## On the ionisation energy, electron affinity and minimum direct gap of films that contain cadmium

Collected below are the ionisation energy, electron affinity and minimum direct gap of 6 films that contain cadmium, obtained from TPSS calculations carried out with VASP. Relaxation of the crystal structures had been carried out with PBE before the present calculations.

| crystal | crystal structure | film | ionisation energy (eV) | electron affinity (eV) | minimum direct gap (eV) |
|---|---|---|---|---|---|
| Cd5TeSe4(100) | I-4m2 | 4.5 Å | 5.5 | 3.712 | 1.812 |
| ZnCd2Se3(100) | I-4m2 | 8.5 Å | 5.7 | 4.133 | 1.587 |
| CdS(10-10) | P6_3mc | 10.9 Å | 5.8 | 4.442 | 1.323 |
| AlInCdO4(11-20) | R3m | 8.4 Å | 5.8 | 4.522 | 1.303 |
| CsCdBr3(10-10) | P6_3/mmc | 13.7 Å | 5.9 | 2.584 | 3.338 |
| V2Cd2O7(110) | C2/m | 11.1 Å | 7.2 | 4.510 | 2.775 |

At the upper end of the minimum direct gap values stands CsCdBr3(10-10) with 3.338 eV. The lower end is held by AlInCdO4(11-20), with 1.303 eV. Broadly speaking, electron affinity and minimum direct gap move in opposite directions: the crystals whose electron affinity is larger mostly show a smaller minimum direct gap. A comparison of V2Cd2O7(110) with ZnCd2Se3(100) runs the other way. With 4.510 eV against 4.133 eV, the electron affinity of V2Cd2O7(110) is larger, while its minimum direct gap, 2.775 eV against 1.587 eV, is larger.